Arsenic vacancies in crystals that contain arsenic: defect formation energy, maximum shift of a host atom and outward shift of the neighbours

This table gives calculated defect formation energy, maximum shift of a host atom and outward shift of the neighbours of 12 arsenic vacancies in crystals that contain arsenic. The calculations were done with SevenNet-0 in SevenNet 0.13.0.

```
crystal     crystal structure                                                                  defect  defect formation energy (eV)  max. shift of a host atom (Å)  mean outward shift of neighbours (Å)
Al5SbAs3P                 R3m                              As vacancy (site 1 of 3), cell of 69 atoms                          3.27                          0.584                                 -0.45
SrMn2As2                P-3m1  As vacancy, −1.6% biaxial strain in the (0001) plane, cell of 29 atoms                          3.09                          0.415                                  0.02
In2AsP                  P-4m2                                            As vacancy, cell of 31 atoms                          1.60                          0.472                                 -0.47
CaFe2AsP                 I4mm                                            As vacancy, cell of 24 atoms                          2.52                          0.083                                 -0.05
GaAs              zinc blende                                            As vacancy, cell of 31 atoms                          1.90                          0.414                                 -0.41
AlAs              zinc blende                                            As vacancy, cell of 31 atoms                          3.27                          0.470                                 -0.47
ScAlGa4As6                 Cm                              As vacancy (site 4 of 6), cell of 35 atoms                          2.19                          0.694                                 -0.59
RuOsAs4                  P2/m              As vacancy (next to 1 As, 1 Os and 2 Ru), cell of 23 atoms                          2.02                          0.172                                  0.12
In2SbAs                  P3m1                                            As vacancy, cell of 35 atoms                          1.32                          1.697                                 -0.45
Al2AsP                    R3m  As vacancy, +1.2% biaxial strain in the (0001) plane, cell of 51 atoms                          3.43                          0.491                                 -0.41
GaIn4As5                  R3m                              As vacancy (site 5 of 5), cell of 29 atoms                          1.45                          0.448                                 -0.41
AlGaInAs3                Imm2                    As vacancy (next to 2 Al and 2 In), cell of 29 atoms                          2.24                          0.570                                 -0.27
```

No crystal in the table exceeds the maximum shift of a host atom of the As vacancy in In2SbAs, 1.697 Å, and none falls below that of the As vacancy in CaFe2AsP, 0.083 Å. A larger maximum shift of a host atom tends to come with a smaller outward shift of the neighbours.

The trend does not always hold. The As vacancy in AlGaInAs3 has a larger maximum shift of a host atom than the As vacancy in AlAs (0.570 Å against 0.470 Å), yet its outward shift of the neighbours is larger: -0.27 Å compared with -0.47 Å. The As vacancy in Al5SbAs3P and the As vacancy in In2AsP also run against the trend. The maximum shift of a host atom of the As vacancy in Al5SbAs3P is larger (0.584 Å against 0.472 Å), but the outward shift of the neighbours of the As vacancy in Al5SbAs3P, -0.45 Å, is larger than the -0.47 Å found for the As vacancy in In2AsP. Splitting the table by whether the crystals contain indium gives a mean maximum shift of a host atom of 0.797 Å for those 4 and 0.415 Å for the others. The As vacancy in SrMn2As2 and the As vacancy in GaAs have nearly the same maximum shift of a host atom (0.415 Å and 0.414 Å) but clearly different outward shifts of the neighbours (0.02 Å and -0.41 Å).